We calculated the mean nearest-neighbour distance and elastic constant C11 of 11 crystals that contain oxygen with SevenNet-0 as implemented in SevenNet 0.13.0, and the table that follows reports the values obtained.

| crystal | structure | mean nearest-neighbour distance (Å) | C11 (GPa) |
|---|---|---|---|
| Au2ClO3 | R-3m | 2.204 | 75 |
| Sr2TiNbO6 | P4/mmm | 2.167 | 302 |
| RuPbO3 | cubic perovskite | 2.167 | 174 |
| Sc3InO6 | R3 | 2.090 | 272 |
| SrLaTiAlO6 | F-43m | 2.083 | 291 |
| Y3AlO6 | R3 | 2.058 | 269 |
| ZrHf2NbO8 | P-42m | 2.048 | 373 |
| Ir3RuO8 | R-3 | 2.013 | 402 |
| BaSiCO | P3m1 | 1.977 | 134 |
| Li2NbPO6 | R3 | 1.831 | 127 |
| Ba2ZnB6O12 | R-3 | 1.532 | 145 |

The mean nearest-neighbour distance spans a range from 1.532 Å for Ba2ZnB6O12 up to 2.204 Å for Au2ClO3. Comparing the elastic constant C11 with the mean nearest-neighbour distance, we find no consistent pattern in these data.